We calculated the density, elastic constant C11 and elastic constant C12 of 14 crystals of two elements with PET-MAD-S 1.6, using UPET. The results are given in the table.

| crystal | structure | density (g/cm³) | C11 (GPa) | C12 (GPa) |
|---|---|---|---|---|
| CaLi | CsCl type | 1.235 | 26.3 | 11.60 |
| PbS | zinc blende | 5.511 | 28.8 | 35.89 |
| LiAu | CsCl type | 11.289 | 53.8 | 60.29 |
| CuTe | zinc blende | 6.367 | 76.8 | 57.27 |
| InSe | rock salt | 6.377 | 86.7 | 34.55 |
| InAu3 | Fm-3m | 15.803 | 91.3 | 111.22 |
| CdS2 | Pa-3 | 4.593 | 96.4 | 44.98 |
| BeSe | zinc blende | 4.243 | 129.2 | 50.50 |
| ThP | CsCl type | 9.666 | 153.3 | 60.41 |
| Al7Mo | Pm-3 | 3.766 | 255.5 | 43.01 |
| TaP | I4_1md | 11.224 | 298.7 | 128.37 |
| PtP2 | Pa-3 | 9.067 | 354.2 | 62.36 |
| OsS2 | Pa-3 | 9.412 | 442.7 | 43.76 |
| MoO3 | ReO3 type | 4.386 | 532.9 | 50.14 |

The elastic constant C12 tends to be higher in crystals whose density is higher. An exception is InSe. Its density is higher than that of BeSe (6.377 g/cm³ against 4.243 g/cm³), but its elastic constant C12 is lower: 34.55 GPa against 50.50 GPa.